Entries: 14 crystals of space group P4/mmm. Columns: longitudinal speed of sound and Debye temperature, as calculated with PET-MAD-S 1.6 in UPET. The mean atomic mass follows directly from the formula and is not a calculated value.

```json
[
  {"crystal": "Na2TiCrO6", "mean atomic mass (u)": 24, "longitudinal speed of sound (km/s)": 9.088, "elastic Debye temperature (K)": 778.53},
  {"crystal": "Sc2InN3", "mean atomic mass (u)": 41, "longitudinal speed of sound (km/s)": 7.989, "elastic Debye temperature (K)": 696.51},
  {"crystal": "VMoC2", "mean atomic mass (u)": 43, "longitudinal speed of sound (km/s)": 7.950, "elastic Debye temperature (K)": 683.31},
  {"crystal": "NbMoC2", "mean atomic mass (u)": 53, "longitudinal speed of sound (km/s)": 7.221, "elastic Debye temperature (K)": 578.95},
  {"crystal": "Hf2CN", "mean atomic mass (u)": 96, "longitudinal speed of sound (km/s)": 5.817, "elastic Debye temperature (K)": 510.03},
  {"crystal": "Na2HF", "mean atomic mass (u)": 16, "longitudinal speed of sound (km/s)": 5.755, "elastic Debye temperature (K)": 508.69},
  {"crystal": "TaMoC2", "mean atomic mass (u)": 75, "longitudinal speed of sound (km/s)": 6.183, "elastic Debye temperature (K)": 486.77},
  {"crystal": "ZrAl", "mean atomic mass (u)": 59, "longitudinal speed of sound (km/s)": 5.880, "elastic Debye temperature (K)": 403.28},
  {"crystal": "Zr2TiZn", "mean atomic mass (u)": 74, "longitudinal speed of sound (km/s)": 4.497, "elastic Debye temperature (K)": 249.88},
  {"crystal": "NaLiBr2", "mean atomic mass (u)": 47, "longitudinal speed of sound (km/s)": 3.641, "elastic Debye temperature (K)": 242.68},
  {"crystal": "Cs2GeSnCl6", "mean atomic mass (u)": 67, "longitudinal speed of sound (km/s)": 3.530, "elastic Debye temperature (K)": 200.13},
  {"crystal": "Pt5SnPb", "mean atomic mass (u)": 186, "longitudinal speed of sound (km/s)": 3.484, "elastic Debye temperature (K)": 199.14},
  {"crystal": "BaMg2Pb", "mean atomic mass (u)": 98, "longitudinal speed of sound (km/s)": 2.997, "elastic Debye temperature (K)": 171.78},
  {"crystal": "Cs2GeSnBr6", "mean atomic mass (u)": 94, "longitudinal speed of sound (km/s)": 2.981, "elastic Debye temperature (K)": 164.33}
]
```

The longitudinal speed of sound ranges from 2.981 km/s for Cs2GeSnBr6 to 9.088 km/s for Na2TiCrO6. Crystals with a higher Debye temperature mostly have a higher longitudinal speed of sound. The comparison between Hf2CN and TaMoC2 breaks the pattern. The Debye temperature is 510.03 K for Hf2CN and 486.77 K for TaMoC2, but the longitudinal speed of sound of Hf2CN, 5.817 km/s, is lower than the 6.183 km/s found for TaMoC2.